## Calculated maximum shift of a host atom, outward shift of the neighbours and defect formation energy of point defects in crystals that contain tin

Listed here are 11 point defects in crystals that contain tin with their maximum shift of a host atom, outward shift of the neighbours and defect formation energy. All values were calculated with MACE-MPA-0+D3(BJ) in MACE.

| crystal | crystal structure | defect | max. shift of a host atom (Å) | mean outward shift of neighbours (Å) | defect formation energy (eV) |
|---|---|---|---|---|---|
| TiSnPb2O6 | Amm2 | O vacancy (site 5 of 5), cell of 29 atoms | 0.693 | -0.35 | 3.1 |
| HfSnS4 | P3m1 | S vacancy (site 1 of 4), cell of 23 atoms | 0.578 | 0.01 | 1.9 |
| SnO2 | I4/m | Sn vacancy, cell of 35 atoms | 0.406 | -0.04 | 5.3 |
| SnSe2 | – | Se vacancy, sheet, cell of 35 atoms | 0.239 | 0.23 | 1.3 |
| Hf2CoAuSn2 | R3m | Hf vacancy (10-fold site), cell of 23 atoms | 0.233 | -0.06 | 3.1 |
| HfPtSnSe6 | P3m1 | Sn-on-Se antisite (site 5 of 6), cell of 36 atoms | 0.136 | 0.02 | 1.0 |
| HfSn3O8 | Cmmm | Sn vacancy (site 2 of 2), cell of 23 atoms | 0.122 | 0.10 | 12.0 |
| CdCu2SnS4 | I-42m | Cu vacancy, cell of 31 atoms | 0.122 | -0.09 | 0.6 |
| Sn2I3Br | P3m1 | I-on-Br antisite, cell of 24 atoms | 0.111 | 0.08 | 0.3 |
| CsRbSnI6 | F-43m | Rb vacancy, cell of 35 atoms | 0.070 | 0.07 | 3.6 |
| TiNiSn | half-Heusler | Sn-on-Ti antisite, cell of 24 atoms | 0.059 | 0.04 | 1.6 |

Among these crystals, the highest defect formation energy belongs to the Sn vacancy in HfSn3O8, at 12.0 eV, and the lowest to the I-on-Br antisite in Sn2I3Br, at 0.3 eV. The maximum shift of a host atom and the defect formation energy show no clear relation in this table. Split by whether they contain oxygen, the crystals give mean values of defect formation energy of 6.8 eV for the 3 that do and 1.7 eV for those that do not.